# Table of Debye temperature, volume per atom, formation energy and density: crystals that contain magnesium

This table holds Debye temperature, volume per atom, formation energy and density of 7 crystals that contain magnesium. Each value is a PET-OMAD-S result from UPET.

```
crystal      structure  elastic Debye temperature (K)  volume per atom (Å³)  formation energy (eV/atom)  density (g/cm³)
MgTiAl2N4        P-6m2                          750.9                  10.8                      −1.200              3.5
Mg2Zn2TeS3        P3m1                          278.9                  23.0                      −0.896              3.6
MgPb3Se4         Pm-3m                          205.4                  26.8                      −0.638              7.4
Y3MgTl2          P-3m1                          209.1                  26.0                      −0.404              7.5
Mg2SiSnAs4         I-4                          266.4                  25.4                      −0.275              4.0
Mg3Sb2As2P2       Cmm2                          179.8                  26.3                      −0.097              3.7
MgZnCu6         P4/mmm                          361.2                  12.3                      −0.056              8.0
```

- Of all entries, MgTiAl2N4 shows the highest Debye temperature (750.9 K) and Mg3Sb2As2P2 the lowest (179.8 K).
- Mostly, the Debye temperature is lower in crystals whose volume per atom is larger.
- The tendency does not always hold. For MgPb3Se4, the volume per atom is larger than for Mg3Sb2As2P2 (26.8 Å³ against 26.3 Å³), and still its Debye temperature is higher (205.4 K against 179.8 K).